The Fermi velocity and density of states near the Fermi level shown here for 12 crystals of two elements were obtained by calculation, with AM05+SOC as the method and Elk 10.4.9 as the program. The structures used here were not relaxed with the same method. They had been relaxed earlier with PBE. Unlike the other columns, the mean atomic mass needs no calculation beyond the chemical formula.

```
crystal  structure  mean atomic mass (u)  mean Fermi velocity (×10⁵ m/s)  DOS within 0.2 eV of the Fermi level (states/eV per atom)
ZnPd        P4/mmm                  85.9                          11.086                                                        0.2
CoSi2     fluorite                  38.4                           7.332                                                        0.4
NiSi2     fluorite                  38.3                           6.770                                                        0.3
WN         WC type                  98.9                           6.486                                                        0.5
RuSi2     fluorite                  52.4                           5.473                                                        0.8
AlRu     CsCl type                  64.0                           5.417                                                        0.8
FePd        P4/mmm                  81.1                           4.253                                                        0.7
NbRu     CsCl type                  97.0                           3.256                                                        1.6
TaRu     CsCl type                 141.0                           3.223                                                        1.5
CoPd        P4/mmm                  82.7                           2.733                                                        1.4
NdS      rock salt                  88.2                           0.558                                                        4.7
NdTe     rock salt                 135.9                           0.485                                                        4.9
```

On the whole, crystals with a higher Fermi velocity have a lower density of states near the Fermi level, though there are exceptions. The tendency does not always hold. For NbRu the Fermi velocity is 3.256 ×10⁵ m/s, for CoPd it is 2.733 ×10⁵ m/s. The density of states near the Fermi level of NbRu is 1.6 states/eV per atom, which is higher than the 1.4 states/eV per atom of CoPd. Of all the crystals listed, ZnPd has the highest Fermi velocity (11.086 ×10⁵ m/s) and NdTe the lowest (0.485 ×10⁵ m/s).